Computed change in volume per atom and distance to the site's neighbours: point defects in crystals that contain tellurium

The table lists change in volume per atom and distance to the site's neighbours for 15 point defects in crystals that contain tellurium, calculated with LDA in CP2K 2026.2.

\begin{tabular}{lrrrr}
\hline
crystal & crystal structure & defect & change in volume (\%) & mean distance to neighbours (Å) \\
\hline
ZnCdTeSe & Pmm2 & 25\% Bi & 3.3 & 2.6923 \\
CdHg2Te2Se & P3m1 & Br-doped, cell of 24 atoms & 2.4 & 2.9433 \\
GaCuHg2Te4 & I-4 & Mg-doped, cell of 40 atoms & 2.0 & 2.7690 \\
HgTe & zinc blende & I-doped, cell of 32 atoms & 1.7 & 3.0743 \\
SnPb2TeSe2 & C2/m & Sb-doped, cell of 30 atoms & 0.9 & 2.9427 \\
In3AgP2Te2 & P-4m2 & 25\% Ge & 0.8 & 2.5702 \\
Sn2Te2SeS & P3m1 & 12.5\% Bi & 0.7 & 2.8142 \\
CdHgTeS & Cm & 12.5\% Ga, +1.5\% biaxial strain in the (11-20) plane & -0.1 & 2.4840 \\
Bi3Te2S & P-3m1 & Sb-doped, cell of 36 atoms & -0.4 & 3.0800 \\
Mo2TeSe2S & P3m1 & Cl-doped, +1.6\% biaxial strain in the (0001) plane, cell of 24 atoms & -0.4 & 2.4485 \\
Bi2TeI & R-3m & 6.25\% Pb, −1.6\% biaxial strain in the (0001) plane & -0.6 & 3.1729 \\
SnTe & rock salt & Bi-doped, cell of 32 atoms & -0.7 & 3.0813 \\
Ge2As2Te5 & P-3m1 & 20\% Bi & -1.7 & 2.9153 \\
GeSb4Te7 & P-3m1 & 25\% Ti & -4.2 & 2.8344 \\
GaAgTe2 & I-42d & 25\% As & -6.0 & 2.4524 \\
\hline
\end{tabular}

Values of change in volume per atom run from −6.0 % (GaAgTe2 with 25% As) up to 3.3 % (ZnCdTeSe with 25% Bi). The change in volume per atom and the distance to the site's neighbours show no clear relation in this table. Crystals that contain cadmium (3 in all) average 1.9 % in change in volume per atom, against −0.7 % for the remaining ones.